### Calculated layer spacing, mean nearest-neighbour distance and energy above the bulk of sheets that contain aluminium

The table lists layer spacing, mean nearest-neighbour distance and energy above the bulk for 12 sheets that contain aluminium, calculated with PET-OMat-S+D3(BJ) in UPET 0.3.1.

| crystal | form | layer spacing (Å) | mean nearest-neighbour distance (Å) | energy above the bulk (J/m²) |
|---|---|---|---|---|
| AlOF | 3 layers | 5.84 | 1.853 | 0.379 |
| Li3AlGa2S6 | 3 layers | 5.00 | 2.324 | 0.367 |
| AlInS3 | 3 layers | 8.90 | 2.402 | 0.339 |
| AlGaIn2Te2Se2 | 2 layers | 8.38 | 2.584 | 0.315 |
| AlGaIn2Se6 | 2 layers | 6.01 | 2.496 | 0.296 |
| Al2TeSe | 2 layers | 8.28 | 2.554 | 0.283 |
| AlTe | 2 layers | 7.60 | 2.607 | 0.267 |
| AlClO | 3 layers | 7.78 | 2.013 | 0.242 |
| Al2Cu2Bi2S3Cl8 | 2 layers | 11.58 | 2.235 | 0.239 |
| AlAgCl4 | 2 layers | 5.67 | 2.385 | 0.224 |
| AlCl3 | 2 layers | 5.87 | 2.330 | 0.194 |
| ScAlCl6 | 2 layers | 5.87 | 2.357 | 0.193 |

In this set, energies above the bulk do not follow mean nearest-neighbour distances in any clear way. Of all entries, ScAlCl6 shows the lowest energy above the bulk, 0.193 J/m², and AlOF the highest energy above the bulk, 0.379 J/m².